## Crystals of space group Pmm2 compared by density, band gap and lattice parameter c

The table below lists the density, band gap and lattice parameter c of 7 crystals of space group Pmm2. All values were calculated with MS2 in GPAW.

```
crystal   density (g/cm³)  band gap (eV)  c (Å)
AlGaAsP             3.867            1.6   5.58
CaMgAsBr            2.784            1.5   6.00
CaMgAsI             3.019            1.4   6.81
CaMgAsCl            2.977            0.2   4.32
ZrTaGe2             9.800            0.0   5.35
RuWCN              12.907            0.0   4.83
TaWCN              15.435            0.0   5.05
```

Down the group, the band gap shows no steady trend: CaMgAsCl 0.2 eV, CaMgAsBr 1.5 eV, CaMgAsI 1.4 eV. Crystals with a higher density mostly have a smaller band gap, though this is a tendency and not a strict rule.

The trend does not hold for AlGaAsP and CaMgAsCl. The density is 3.867 g/cm³ for AlGaAsP and 2.977 g/cm³ for CaMgAsCl, while the band gap is 1.6 eV and 0.2 eV respectively, so the band gap of AlGaAsP is larger. If we separate out the 4 crystals that contain arsenic, their mean band gap comes to 1.2 eV, against 0.0 eV for the rest.